**Computed distance to the site's neighbours and maximum gap near the Fermi level for a set of bromine-doped crystals**

The following table contains calculated values of distance to the site's neighbours and maximum gap near the Fermi level for 16 bromine-doped crystals. The calculations were carried out in VASP with PBEsol.

\begin{tabular}{lrrrr}
\hline
crystal & crystal structure & defect & mean distance to neighbours (Å) & max. gap near the Fermi level (eV) \\
\hline
CdS2 & Pa-3 & Br-doped, cell of 24 atoms & 2.764 & 0.755 \\
CdZnS2 & P3m1 & Br-doped, cell of 36 atoms & 2.733 & 1.263 \\
Sc2PICl2 & – & Br-doped, sheet, cell of 24 atoms & 2.786 & 0.908 \\
WSe2 & – & Br-doped, sheet, cell of 36 atoms & 2.615 & 1.420 \\
Mg4AsCl5 & P-62m & Br-doped, cell of 30 atoms & 2.603 & 2.415 \\
MgZn3Cl8 & P1 & Br-doped, cell of 24 atoms & 2.399 & 4.050 \\
ZnCdSeS & P3m1 & Br-doped, cell of 36 atoms & 2.769 & 1.013 \\
MgCd2SeS2 & Cm & Br-doped, −2.4\% biaxial strain in the (11-20) plane, cell of 24 atoms & 2.762 & 0.817 \\
MgZnCdS3 & P3m1 & Br-doped, cell of 24 atoms & 2.773 & 0.724 \\
MgZnS2 & P-4m2 & Br-doped, +1.5\% biaxial strain in the (001) plane, cell of 32 atoms & 2.725 & 2.384 \\
Mg2HgSeS2 & P3m1 & Br-doped, cell of 24 atoms & 2.838 & 0.808 \\
ZnS & wurtzite & Br-doped, cell of 36 atoms & 2.622 & 2.028 \\
Zn2TeSe & Pm & Br-doped, cell of 24 atoms & 2.683 & 0.718 \\
CsLaAsCl & R3m & Br-doped, cell of 28 atoms & 3.236 & 1.519 \\
Zn2TeS & R3m & Br-doped, cell of 28 atoms & 2.694 & 0.591 \\
CaCl2 & fluorite & Br-doped, cell of 48 atoms & 2.963 & 4.631 \\
\hline
\end{tabular}

If the maximum gap near the Fermi level and the distance to the site's neighbours of the crystals are compared, no clear pattern is found. For Br-doped CaCl2, the maximum gap near the Fermi level is largest in the table, at 4.631 eV. For Br-doped Zn2TeS, it is smallest, at 0.591 eV. A mean maximum gap near the Fermi level of 2.705 eV is found for the 5 crystals that contain chlorine, and one of 1.138 eV for all the others.